Using r2SCAN in VASP, the band gaps were calculated for 8 crystals of space group Cmcm that contain magnesium, and these values make up the table below. The geometries were not relaxed as part of these calculations, but had been relaxed beforehand with PBE. While the other values come from the calculations, the mean atomic mass is fixed by the formula of each crystal.

| crystal | band gap (eV) | mean atomic mass (u) |
|---|---|---|
| CaMgF4 | 6.478 | 23.4 |
| Mg | 0.000 | 24.3 |
| MgTi2O5 | 3.169 | 25.0 |
| MgAl2 | 0.000 | 26.1 |
| MgSeO4 | 3.550 | 27.9 |
| MgAl2Cu | 0.000 | 35.5 |
| SrMg2 | 0.000 | 45.4 |
| MgHf2O5 | 5.425 | 57.7 |

The 3 crystals that contain oxygen have a mean band gap of 4.048 eV, compared with 1.296 eV for the rest. Knowing the mean atomic mass of a crystal in this table does not give a clear indication of its band gap.